Band gap and mean nearest-neighbour distance in films that contain gallium

This table covers 11 films that contain gallium. It gives their band gap and mean nearest-neighbour distance, calculated with PBEsol. The program was VASP.

| crystal | crystal structure | film | band gap (eV) | mean nearest-neighbour distance (Å) |
|---|---|---|---|---|
| Al5GaN6(10-10) | P31m | 4.7 Å | 1.95 | 1.8300 |
| Al2GaSb3(010) | Imm2 | 13.0 Å | 0.52 | 2.6594 |
| ScAl2GaO6(10-10) | P-3m1 | 8.2 Å | 2.41 | 1.8610 |
| AlGa4P5(100) | I-4m2 | 3.9 Å | 1.85 | 2.2850 |
| AlGaO3(100) | – | 12 Å, Al at the surface | 3.12 | 1.8437 |
| Sc2TaNbGa4(110) | – | 8 Å, Ta at the surface | 0.00 | 2.8025 |
| Ga4InAs2P3(11-20) | R3m | 4.0 Å | 1.65 | 2.3386 |
| Sc2GaN3(110) | I4/mmm | 6.6 Å | 1.24 | 2.1222 |
| GaInBP3(11-20) | P3m1 | 7.5 Å | 0.87 | 2.1611 |
| AlGaInP3(11-20) | P3m1 | 4.0 Å | 1.90 | 2.3291 |
| GaTlAsP(11-20) | R3m | 4.1 Å | 1.16 | 2.3976 |

The band gap is largest for AlGaO3(100), 3.12 eV, and smallest for Sc2TaNbGa4(110), 0.00 eV. The band gap and the mean nearest-neighbour distance tend to move in opposite directions. A larger band gap usually comes with a smaller mean nearest-neighbour distance. Not every pair fits. For Ga4InAs2P3(11-20) the band gap is 1.65 eV and the mean nearest-neighbour distance is 2.3386 Å. For GaInBP3(11-20) they are 0.87 eV and 2.1611 Å. The mean nearest-neighbour distance of Ga4InAs2P3(11-20) is larger, although its band gap is larger. Of the crystals listed, 6 contain aluminium. Mean band gap: 1.96 eV. Mean for the remainder: 0.98 eV.